# Calculated maximum gap near the Fermi level and maximum atomic spin moment for a set of point defects in crystals that contain lead

The maximum gap near the Fermi level and maximum atomic spin moment shown below for 8 point defects in crystals that contain lead were calculated with r2SCAN, with every run done in GPAW.

```
crystal     crystal structure                                             defect  max. gap near the Fermi level (eV)  max. spin moment of an atom (μB)
Ca2PbO4                  Pbam                       Pb vacancy, cell of 27 atoms                                1.06                              0.50
Li2GePbS4               I-42m                         Sb-doped, cell of 32 atoms                                1.41                              0.12
ZrTi2Pb3O9               Pmm2  Zr-on-Pb antisite (site 1 of 2), cell of 30 atoms                                2.70                              0.38
ZrTiPb2O6                Pmm2                                            8.33% F                                2.36                              0.72
WPbO4                   P2_13                         Bi-doped, cell of 24 atoms                                1.78                              0.19
PbF2                     Pnma          F vacancy (3-fold site), cell of 23 atoms                                2.79                              0.13
PbCl2                    Pnma                         Tl-doped, cell of 24 atoms                                3.10                              0.25
PbTiO3                   P4mm                                           16.7% In                                0.98                              0.29
```

Set against the maximum gap near the Fermi level, the maximum atomic spin moment of these crystals shows no evident trend. The largest maximum gap near the Fermi level in the table, 3.10 eV, is found for Tl-doped PbCl2. At the other end, PbTiO3 with 16.7% In has the smallest maximum gap near the Fermi level, 0.98 eV.